Listed below are the maximum atomic spin moments of 12 crystals of space group R3, as calculated with r2SCAN in VASP. All structures were first relaxed with PBEsol, and these relaxed structures were used here. The column for mean atomic mass comes straight from the formula of each crystal, not from the calculations.

| crystal | max. spin moment of an atom (μB) | mean atomic mass (u) |
|---|---|---|
| HfNiBi2O6 | 1.68 | 75.11 |
| InCo4Ge3 | 0.87 | 71.06 |
| LaFeBi2O6 | 4.07 | 70.87 |
| GaCo4Ge3 | 0.87 | 65.42 |
| MnFeBi2O6 | 3.73 | 62.47 |
| ScFeBi2O6 | 4.09 | 61.48 |
| AlCo4Ge3 | 0.86 | 60.08 |
| TiRu2BiO6 | 0.55 | 55.50 |
| Co3RuSi3Ge | 0.46 | 54.34 |
| Ti2MnPbO6 | 4.50 | 45.39 |
| TiAlGa2O6 | 0.90 | 31.03 |
| ScTi2FeO6 | 3.63 | 29.25 |

As far as this table goes, maximum atomic spin moment does not follow mean atomic mass in any clear way.